### Computed density, Young's modulus and transverse speed of sound of crystals that contain nickel

We calculated density, Young's modulus and transverse speed of sound for 15 crystals that contain nickel. The method was PBEsol and the program was the unnamed code. The results are collected in the table below. Unlike the other columns, the mean atomic mass was not computed. It is simply read off from the formula.

| crystal | structure | density (g/cm³) | Young's modulus (GPa) | transverse speed of sound (km/s) | mean atomic mass (u) |
|---|---|---|---|---|---|
| Ca2Ni2O5 | P4/mmm | 4.669 | 123.04 | 3.11 | 30.84 |
| NiB | Cmcm | 7.361 | 313.51 | 4.02 | 34.75 |
| Al3CoNiCu | Amm2 | 5.903 | 168.87 | 3.30 | 43.69 |
| Ni4N | Pm-3m | 8.335 | 196.45 | 2.94 | 49.76 |
| Al2Ni3Cu3 | P-4m2 | 7.677 | 207.87 | 3.22 | 52.59 |
| NiSiGe | P4/mmm | 6.250 | 114.72 | 2.60 | 53.14 |
| Ni7Ru | Fm-3m | 9.822 | 280.49 | 3.31 | 63.99 |
| NiSe | NiAs type | 7.770 | 84.37 | 1.97 | 68.83 |
| Ni2Mo | Immm | 9.937 | 282.86 | 3.28 | 71.11 |
| Ni2CuSn | Pmmm | 9.693 | 163.70 | 2.51 | 74.91 |
| ZnIn2Ni | P-3m1 | 7.828 | 65.48 | 1.75 | 88.43 |
| La2Ni2Sn | P4/mbm | 7.940 | 82.80 | 1.98 | 102.78 |
| NiPt2Sn | P4/mmm | 15.755 | 217.01 | 2.27 | 141.89 |
| Ta6AlNi | Pm-3 | 14.726 | 231.53 | 2.45 | 146.42 |
| Ta4NiPt | I422 | 16.615 | 264.79 | 2.46 | 162.93 |

On the whole, a higher transverse speed of sound goes with a lower mean atomic mass in this table. A few crystals may not follow this. The tendency does not hold everywhere. Take Ni7Ru and Ca2Ni2O5. The transverse speed of sound of Ni7Ru is 3.31 km/s and that of Ca2Ni2O5 is 3.11 km/s, so Ni7Ru has the higher transverse speed of sound. Even so, the mean atomic mass of Ni7Ru is higher than that of Ca2Ni2O5, 63.99 u compared with 30.84 u. It helps to look at a subset. Among the crystals, 3 contain tin. Their mean transverse speed of sound is 2.25 km/s, against 2.87 km/s for the remaining ones. The transverse speed of sound is highest for NiB (4.02 km/s) and lowest for ZnIn2Ni (1.75 km/s).